# Results for point defects in crystals that contain oxygen: maximum gap near the Fermi level and substitution energy

This table contains calculated values of maximum gap near the Fermi level and substitution energy for 19 point defects in crystals that contain oxygen. The calculations used PBEsol and were carried out in GPAW 26.7.0.

| crystal | crystal structure | defect | max. gap near the Fermi level (eV) | substitution energy (eV) |
|---|---|---|---|---|
| Fe2TeSO8F2 | C2 | Ni-doped, cell of 28 atoms | 0.6 | 1.9 |
| Cd2GeSnO6 | R3 | In-doped, cell of 40 atoms | 0.9 | 2.3 |
| IClO | R-3 | N-doped, cell of 36 atoms | 0.9 | 3.2 |
| MgZnO2 | R3m | Y-doped, cell of 32 atoms | 1.1 | −0.6 |
| Ba2CuClO2 | R-3m | Pd-doped, cell of 24 atoms | 2.0 | 1.2 |
| Sc2Si2O7 | Fd-3m | Sn-doped, cell of 44 atoms | 2.1 | 7.0 |
| SrTiO3 | cubic perovskite | Ta-doped, cell of 35 atoms | 2.1 | 0.6 |
| ZrTi2Pb3O9 | Pm | Nb-doped, cell of 30 atoms | 2.1 | 1.4 |
| CaZrTa2O8 | C2 | Mo-doped, cell of 24 atoms | 2.2 | 3.5 |
| HfTi3O8 | Immm | Nb-doped, cell of 36 atoms | 2.2 | 1.3 |
| La2O3 | P-3m1 | N-doped, +1.5% biaxial strain in the (0001) plane, cell of 30 atoms | 2.4 | 5.3 |
| MgSe2O5 | Pbcn | In-doped, cell of 32 atoms | 2.5 | 0.7 |
| Ba2ZrHfO6 | P4/mmm | Cl-doped, cell of 30 atoms | 3.1 | 4.4 |
| CaTiSiO5 | C2/c | Sc-doped, cell of 32 atoms | 3.2 | 0.7 |
| KBrO4 | I4_1/a | Rb-doped, cell of 24 atoms | 3.3 | 0.0 |
| Sr2TaAlO6 | C2/m | Si-doped, cell of 40 atoms | 3.5 | 2.8 |
| TaNbAl2O8 | Cm | Ge-doped, cell of 36 atoms | 3.7 | 5.3 |
| ZrO2 | P4_2/nmc | Y-doped, cell of 24 atoms | 4.0 | 2.2 |
| LuPO4 | I4_1/amd | Y-doped, cell of 36 atoms | 6.0 | −0.4 |

Maximum gap near the Fermi level and substitution energy do not follow each other in any evident way here. The highest substitution energy in the table belongs to Sn-doped Sc2Si2O7 (7.0 eV), the lowest to Y-doped MgZnO2 (−0.6 eV). Splitting the table into the 3 crystals that contain tantalum and the remainder gives mean substitution energies of 3.9 eV and 1.9 eV, respectively. Defect energies are for neutral defects and for atoms exchanged with the pure elements.